## Results for crystals of four elements: Young's modulus and minimum direct gap

For 8 crystals of four elements, the Young's modulus and minimum direct gap were calculated with r2SCAN using the unnamed plane-wave code, and the results are collected in the table below.

```
crystal      structure  Young's modulus (GPa)  minimum direct gap (eV)
Cs2ScInBr6       Fm-3m                   17.4                     2.44
AlGa2In3Sb6       C222                   68.8                     0.31
Th2BrN2Cl       P2_1/m                   99.9                     3.15
Ga5AsP3N          Imm2                  148.6                     0.87
LuGaIn2O6        P-6m2                  160.4                     2.08
Ba2ZrTiO6         Amm2                  219.5                     3.57
LaYGa2O6        P4/mmm                  287.7                     4.05
HfZn2SiO6           R3                  289.9                     4.18
```

As a rule, though not in every case, the minimum direct gap is larger where the Young's modulus is higher. Compare Ga5AsP3N with Cs2ScInBr6: the former has the higher Young's modulus, at 148.6 GPa against 17.4 GPa, but its minimum direct gap of 0.87 eV is smaller than the 2.44 eV of Cs2ScInBr6. Averaged over the 4 crystals that contain oxygen, the Young's modulus is 239.4 GPa. The remaining crystals average 83.7 GPa.